# Calculated maximum atomic spin moment and formation energy of crystals that contain nickel

Here we consider 14 crystals that contain nickel and report their maximum atomic spin moment and formation energy, which were calculated at the PBEsol level with SIESTA. Note that the mean atomic mass is determined by the composition, not by the calculations.

```
crystal             max. spin moment of an atom (μB)  mean atomic mass (u)  formation energy (eV/atom)
FeNi5 (Pmmm)                                   2.695                 58.22                      -0.038
Mn3Co2NiPb6 (Cmmm)                             2.399                132.05                       0.371
LuScNiO4 (I4mm)                                0.438                 48.95                      -2.543
Fe3NiN (Pm-3m)                                 2.274                 48.05                      -0.197
Fe2Co3Ni3 (P-4m2)                              2.660                 58.07                      -0.042
NiCu (CsCl type)                               0.180                 61.12                       0.102
MnFeCoNi (Pmm2)                                2.392                 57.10                      -0.004
Ni8Pd3Pt (C2/m)                                0.758                 81.99                       0.030
MnNi (CsCl type)                               3.501                 56.82                       0.012
Fe3Ni8Ru (C2/m)                                2.736                 61.51                      -0.022
MnFeNi2 (Imm2)                                 2.235                 57.04                       0.004
Ni2Pd (P-3m1)                                  0.736                 74.60                       0.083
Co2NiCu2 (Imm2)                                1.612                 60.73                       0.129
Ni2NF (R3m)                                    0.470                 37.60                      -0.415
```

In most cases, a crystal with a higher formation energy than another also has a higher mean atomic mass. Among the departures from this tendency is MnNi. Its formation energy of 0.012 eV/atom exceeds the -0.038 eV/atom of FeNi5, whereas its mean atomic mass (56.82 u) is lower than the 58.22 u found for FeNi5. Of all entries, Mn3Co2NiPb6 shows the highest formation energy and LuScNiO4 the lowest. Calculations of this kind do not show whether all of these crystals can be made, and some of them exist only on paper.